Calculated values (PET-MAD-S 1.6, UPET) of the mean nearest-neighbour distance and density are tabulated for 9 crystals that contain cadmium. Values of mean atomic mass follow directly from the chemical formula.

\begin{tabular}{lrrr}
\hline
crystal & mean atomic mass (u) & mean nearest-neighbour distance (Å) & density (g/cm³) \\
\hline
CdCu2SnSe2S2 (C2) & 72.53 & 2.38 & 5.3 \\
Mg2Cd2TeS3 (Pm) & 62.15 & 2.51 & 3.9 \\
AlGaCdTe4 (I-4) & 102.79 & 2.67 & 5.2 \\
ZnCd3Te3Se (R3m) & 108.05 & 2.69 & 5.6 \\
Cd5Te4S (R3m) & 110.45 & 2.75 & 5.5 \\
Cd2SeS (R-3m) & 83.96 & 2.76 & 6.5 \\
MgCdTe2 (Cm) & 97.98 & 2.80 & 4.7 \\
CdSe (NiAs type) & 95.69 & 2.85 & 6.9 \\
ScCd2 (cubic Laves) & 89.93 & 3.02 & 6.8 \\
\hline
\end{tabular}

Crystals with a larger mean nearest-neighbour distance mostly have a higher density as well. Against the tendency, the density of MgCdTe2 is lower than that of ZnCd3Te3Se (4.7 g/cm³ against 5.6 g/cm³), although MgCdTe2 has the larger mean nearest-neighbour distance (2.80 Å against 2.69 Å).